## Surface energy and mean nearest-neighbour distance in a set of films with (110) faces

All 10 films with (110) faces in the table were run with SevenNet-l3i5+D3(BJ) in SevenNet, and the columns give surface energy and mean nearest-neighbour distance.

\begin{tabular}{lrrrr}
\hline
crystal & crystal structure & film & surface energy (J/m²) & mean nearest-neighbour distance (Å) \\
\hline
RbBr(110) & rock salt & 7.4 Å & 0.28 & 3.44 \\
SrCl2(110) & fluorite & 7.3 Å & 0.40 & 2.96 \\
CdTe(110) & zinc blende & 14.0 Å & 0.34 & 2.79 \\
MgTe(110) & zinc blende & 6.9 Å & 0.46 & 2.74 \\
ZrPtSn(110) & half-Heusler & 6.8 Å & 1.66 & 2.70 \\
CuInS2(110) & I-42d & 5.9 Å & 0.64 & 2.29 \\
NaF(110) & rock salt & 6.6 Å & 0.87 & 2.24 \\
TaRhO4(110) & I4\_1md & 4.7 Å & 1.33 & 1.92 \\
Ta2O5(110) & Cmmm & 7.4 Å & 0.80 & 1.89 \\
TiO2(110) & I4\_1/amd & 6.7 Å & 1.55 & 1.85 \\
\hline
\end{tabular}

By and large, the surface energy is lower for crystals whose mean nearest-neighbour distance is larger. Not every crystal follows the trend. For ZrPtSn(110) the mean nearest-neighbour distance is 2.70 Å, larger than the 1.89 Å of Ta2O5(110), and still its surface energy (1.66 J/m²) is higher than that of Ta2O5(110) (0.80 J/m²). Of all entries, ZrPtSn(110) shows the highest surface energy, 1.66 J/m², and RbBr(110) the lowest, 0.28 J/m². Between MgTe(110) and ZrPtSn(110) there is little difference in mean nearest-neighbour distance (2.74 Å vs. 2.70 Å), but a clear one in surface energy (0.46 J/m² vs. 1.66 J/m²). If you take the 3 crystals that contain oxygen, their surface energy averages 1.23 J/m², while the rest come to 0.66 J/m².